## Maximum zone-centre phonon frequency without LO shift, lattice parameter a and minimum optical phonon frequency of crystals of space group P4mm that contain selenium

In the table that follows, each of 7 crystals of space group P4mm that contain selenium is listed with its maximum zone-centre phonon frequency without LO shift, lattice parameter a and minimum optical phonon frequency, as calculated in SevenNet with SevenNet-l3i5.

```
crystal,"max. phonon at Γ, no LO shift (cm⁻¹)",a (Å),min. optical phonon at Γ (cm⁻¹)
Sr2Li2SeSF2,422.9,4.06,79.0
Sr2Cu2SeSF2,293.2,4.02,54.9
Ba2CoNiSe4,226.6,4.59,29.0
LaCeTa2Se2,180.4,3.97,28.3
TiPbSeO2,419.3,3.85,23.3
Ba3ZrTi2Se9,301.1,5.15,-70.0
Sr2Au2SeSF2,281.6,4.10,-94.6
```

If we compare the minimum optical phonon frequency with the lattice parameter a, no clear pattern emerges from these crystals. The lattice parameter a is largest for Ba3ZrTi2Se9, at 5.15 Å, and smallest for TiPbSeO2, at 3.85 Å. When a phonon frequency in the table carries a minus sign, the mode is in fact imaginary. Such a mode indicates that the structure is unstable in the form considered here, and the entry should be read with that in mind.